For 14 crystals of space group C2, the mean nearest-neighbour distance and effective hole mass were calculated with PBE in VASP. The results follow. The mean atomic mass follows directly from each formula and is not a calculated quantity.

\begin{tabular}{lrrr}
\hline
crystal & mean atomic mass (u) & mean nearest-neighbour distance (Å) & hole mass (mₑ) \\
\hline
SnCO4 & 32.5 & 1.560 & 4.73 \\
K6TaNbS16 & 42.6 & 2.411 & 1.76 \\
Ag6TeSI2 & 106.1 & 2.688 & 0.81 \\
YScTa2O8 & 52.0 & 1.968 & 2.06 \\
Al5Sb2As3 & 60.3 & 2.530 & 0.22 \\
HfAg2WO6 & 67.4 & 1.983 & 1.50 \\
HfAg4SnPb2Se8 & 110.9 & 2.647 & 0.75 \\
LuYSi2O7 & 39.3 & 1.750 & 2.65 \\
Sc4SeS2O3 & 37.1 & 2.260 & 0.69 \\
Al2Ga3Sb5 & 87.2 & 2.693 & 0.06 \\
Sc4Se2SO3 & 41.8 & 2.274 & 0.63 \\
K6TaNbSe16 & 73.8 & 2.654 & 1.41 \\
Rb3KPd6Te8 & 108.6 & 2.931 & 0.74 \\
MgSc3HfIn3O12 & 43.7 & 2.019 & 3.48 \\
\hline
\end{tabular}

Where the mean nearest-neighbour distance is larger, the effective hole mass is mostly smaller. An exception is Ag6TeSI2. With a larger mean nearest-neighbour distance than Sc4Se2SO3 (2.688 Å and 2.274 Å), it has the larger effective hole mass (0.81 mₑ and 0.63 mₑ). Crystals that contain oxygen, 7 in number, show a mean effective hole mass of 2.25 mₑ, while the others show 0.82 mₑ.